The table below gives calculated transverse speed of sound, density and shear modulus for 7 crystals of three elements, obtained with PET-OMAD-S+D3(BJ) as implemented in UPET.

```
crystal	structure	transverse speed of sound (km/s)	density (g/cm³)	shear modulus (GPa)
Al4InP5	R3m	3.59	3.0	38.8
Al5As2P3	I-4m2	3.60	3.0	39.0
Mg5TeSe4	I4/m	3.08	4.6	43.4
CdZnS2	P3m1	2.17	4.7	22.4
Ga2AsP	P3m1	2.88	4.9	40.8
ZnCd3Se4	Pc	1.67	5.8	16.1
AlIn3N4	Pmm2	3.07	6.4	60.5
```

- As a rule, though not without exception, a higher transverse speed of sound is accompanied by a lower density in this set.
- The trend does not hold for AlIn3N4 and CdZnS2. Although AlIn3N4 has the higher transverse speed of sound of the two (3.07 km/s versus 2.17 km/s), its density of 6.4 g/cm³ is higher than that of CdZnS2 (4.7 g/cm³).
- Mg5TeSe4 (3.08 km/s) and AlIn3N4 (3.07 km/s) are almost matched in transverse speed of sound, yet their density differs noticeably, at 4.6 g/cm³ and 6.4 g/cm³ respectively.